Surface energy and mean nearest-neighbour distance of films that contain molybdenum

For this exercise we computed the surface energy and mean nearest-neighbour distance of 9 films that contain molybdenum with EAM, using LAMMPS 22 Jul 2025, and collected the results in the following table.

| crystal | crystal structure | film | surface energy (J/m²) | mean nearest-neighbour distance (Å) |
|---|---|---|---|---|
| W3Mo(010) | Cmmm | 8.9 Å | 2.466 | 2.717 |
| AgMo4(010) | Fmmm | 6.6 Å | 1.817 | 2.721 |
| FeMo2(001) | Fmmm | 12.9 Å | 2.413 | 2.567 |
| Ta2WMo2(100) | C2/m | 6.5 Å | 2.378 | 2.711 |
| TaW2Mo(010) | Cmm2 | 9.0 Å | 2.327 | 2.732 |
| TaW2Mo2(110) | I4/mmm | 4.5 Å | 2.233 | 2.703 |
| W2Mo(001) | Fmmm | 13.4 Å | 2.679 | 2.724 |
| WMo(100) | C2/m | 4.4 Å | 2.362 | 2.692 |
| Ta2CoMo(110) | Heusler | 4.4 Å | 1.997 | 2.605 |

The surface energy and the mean nearest-neighbour distance do not appear to be related in any clear way for these crystals.